The band gap and ionisation energy of films with (100) faces from calculations

In this section we compare 13 films with (100) faces. With LDA in CP2K, we calculate their band gap and ionisation energy, which the table lists. The calculations use crystal structures that we relax beforehand with r2SCAN.

```
crystal           crystal structure             film  band gap (eV)  ionisation energy (eV)
Ga3In2SbAs4(100)              I-4m2            8.4 Å            0.5                    4.57
GaAlN2(100)                  Pca2_1           13.6 Å            2.2                    5.94
SiGe2(100)                     Imma  4.0 Å, H-capped            2.1                    4.76
AlInP2(100)                   P-4m2           18.0 Å            1.0                    5.43
LaCuSO(100)                  P4/nmm            7.9 Å            1.7                    4.17
SiSn(100)                      Imm2  8.4 Å, H-capped            1.2                    4.57
KHF2(100)                    I4/mcm            5.6 Å            7.0                    8.79
In5Sb2As3(100)                I-4m2            4.4 Å            0.9                    4.87
Al2O3(100)                     C2/m           22.9 Å            4.4                    7.03
ZnCdHgTe3(100)                 Imm2            4.5 Å            1.8                    5.34
In5Sb3P2(100)                  Imm2            8.9 Å            0.9                    4.97
TiGeO4(100)                   I-4m2            5.6 Å            2.1                    6.96
YSc4N5(100)                    I4/m           14.4 Å            0.2                    3.83
```

- Crystals with a higher ionisation energy tend to have a larger band gap as well.
- AlInP2(100) does not follow this trend. Its ionisation energy is higher than that of SiGe2(100) (5.43 eV against 4.76 eV), but its band gap is smaller (1.0 eV against 2.1 eV).
- For the band gap, we find a mean of 0.8 eV among the 4 crystals that contain indium and a mean of 2.5 eV among the others.
- The band gap ranges from 0.2 eV for YSc4N5(100) up to 7.0 eV for KHF2(100).